Listed here are 18 bismuth-doped crystals that contain sulfur with their maximum atomic spin moment and gap between filled and empty levels, all calculated with r2SCAN using the unnamed code.

| crystal | crystal structure | defect | max. spin moment of an atom (μB) | gap between filled and empty levels (eV) |
|---|---|---|---|---|
| Ga2TeS2 | I4_1md | Bi-doped, cell of 40 atoms | 0.36 | 1.183 |
| Rb2MnS2 | Ibam | Bi-doped, cell of 30 atoms | 4.23 | 0.893 |
| KAuS | Cmcm | Bi-doped, cell of 24 atoms | 0.20 | 0.593 |
| GeS2 | Fdd2 | Bi-doped, cell of 36 atoms | 0.23 | 0.496 |
| AgCSN | C2/c | Bi-doped, cell of 32 atoms | 0.13 | 0.454 |
| Mg4ZnHgSe2S4 | Cm | Bi-doped, cell of 24 atoms | 0.20 | 0.386 |
| SiS2 | I-42d | Bi-doped, cell of 48 atoms | 0.14 | 0.315 |
| Y4Te4SeS | Imm2 | Bi-doped, cell of 30 atoms | 0.24 | 0.315 |
| WMoSe2S2 | – | Bi-doped, sheet, cell of 36 atoms | 0.14 | 0.282 |
| SbS2 | – | Bi-doped, sheet, cell of 30 atoms | 0.23 | 0.200 |
| Ag2SO3 | P2_1/c | Bi-doped, cell of 48 atoms | 0.15 | 0.094 |
| Cu2ZnSnS4 | I-4 | Bi-doped, cell of 40 atoms | 0.08 | 0.000 |
| MnS | I-4m2 | Bi-doped, cell of 32 atoms | 4.13 | 0.000 |
| Zn3TeSeS | P3m1 | Bi-doped, cell of 36 atoms | 0.18 | 0.000 |
| ZnS | wurtzite | Bi-doped, cell of 36 atoms | 0.27 | 0.000 |
| Sc2S3 | Fddd | Bi-doped, cell of 40 atoms | 0.35 | 0.000 |
| Mg2InCuS4 | I-42m | Bi-doped, cell of 32 atoms | 0.22 | 0.000 |
| BeCd3S4 | P-43m | Bi-doped, cell of 32 atoms | 0.20 | 0.000 |

Within this set of crystals, the maximum atomic spin moment cannot be read off from the gap between filled and empty levels. The maximum atomic spin moment ranges from 0.08 μB for Bi-doped Cu2ZnSnS4 to 4.23 μB for Bi-doped Rb2MnS2.